The volume per atom, density and minimum direct gap of crystals that contain bismuth as calculated

This table holds calculated volume per atom, density and minimum direct gap for 7 crystals that contain bismuth. I ran the calculations in CP2K 2026.2 at the LDA level. The column with the mean atomic mass is taken from the formula, not from the calculations.

```
crystal,structure,volume per atom (Å³),density (g/cm³),mean atomic mass (u),minimum direct gap (eV)
Bi2Sb2Te3Se3,Pm,29.2,7.27,128.12,0.18
BiSb3Te2Se4,Cm,27.9,6.83,114.53,0.44
AlBBiAs,R3m,21.2,6.31,80.42,0.71
CdBiClO2,P2_1/m,18.1,7.12,77.77,3.05
LaBiO3,R3c,16.4,8.02,79.18,3.23
AlBiO3,P6_3/mmc,12.6,7.50,56.79,1.40
AlBiO3,I4/mcm,10.5,8.98,56.79,1.47
```

Of the crystals listed, AlBiO3 (I4/mcm) has the highest density (8.98 g/cm³) and AlBBiAs the lowest density (6.31 g/cm³). In most pairs of crystals, the one with the higher density has the smaller volume per atom.

I note Bi2Sb2Te3Se3 and AlBBiAs as one departure from the rule. The density of Bi2Sb2Te3Se3 (7.27 g/cm³) is higher than that of AlBBiAs (6.31 g/cm³), and still its volume per atom, 29.2 Å³, is larger than 21.2 Å³. I find Bi2Sb2Te3Se3 to be denser than AlBBiAs despite its larger volume per atom. Its atoms are heavier on average (128.12 u against 80.42 u), and that accounts for the difference. For the crystals that contain oxygen, 4 in all, the density averages 7.91 g/cm³, while the others average 6.80 g/cm³.